We calculated the energy above the bulk and mean nearest-neighbour distance of 10 single layers that contain sulfur with SevenNet-0+D3(BJ), using SevenNet 0.13.0, and collected the results in the table below.

\begin{tabular}{lrr}
\hline
crystal & energy above the bulk (J/m²) & mean nearest-neighbour distance (Å) \\
\hline
NbS2Cl2 & 0.31 & 2.329 \\
Ga2SeS & 0.30 & 2.409 \\
Mo4Se5S3 & 0.49 & 2.454 \\
W2Se3S & 0.54 & 2.473 \\
Mo2TeSeS2 & 0.55 & 2.477 \\
Hf4Se3S5 & 0.42 & 2.569 \\
ZrS2 & 0.41 & 2.571 \\
Sb4Se3S3 & 0.55 & 2.600 \\
In6Se5S & 0.28 & 2.632 \\
InBi2SbTe4S2 & 0.41 & 2.867 \\
\hline
\end{tabular}

No clear relation between the energy above the bulk and the mean nearest-neighbour distance was found in this table.